Listed here are 14 crystals that contain bromine with their band gaps. The values come from calculations with PBE+D3(BJ), run in GPAW. All structures were first relaxed with PBE. Being fixed by the formula, the mean atomic mass is listed for reference and was not calculated.

| crystal | structure | band gap (eV) | mean atomic mass (u) |
|---|---|---|---|
| GaBi3Br3 | Pm-3m | 0.0 | 133.8 |
| Hg2AsBr | P3m1 | 0.0 | 139.0 |
| Ag6BrClO2 | P4/mmm | 0.0 | 79.5 |
| Au4BrN3Cl2 | C2 | 0.2 | 98.1 |
| CuAgBr2 | R3m | 0.4 | 82.8 |
| Cs2InBiBr6 | Fm-3m | 0.9 | 106.9 |
| Li6Br3N | I4/m | 2.2 | 29.5 |
| Li6Br3N | Fm-3m | 2.2 | 29.5 |
| Li6Br3N | C2/m | 2.4 | 29.5 |
| Cs2SrZnBr6 | I4/m | 2.8 | 89.8 |
| KLaBr2Cl2 | R3m | 3.6 | 68.1 |
| Rb3BrCl2 | P-6m2 | 4.2 | 67.9 |
| Li6BrClO2 | P4/mmm | 4.6 | 18.9 |
| SrBrF | P4/nmm | 5.0 | 62.2 |

The band gap and the mean atomic mass mostly move in opposite directions in this table. Against the trend, Cs2InBiBr6 combines a larger band gap than Ag6BrClO2 (0.9 eV versus 0.0 eV) with a higher mean atomic mass (106.9 u versus 79.5 u).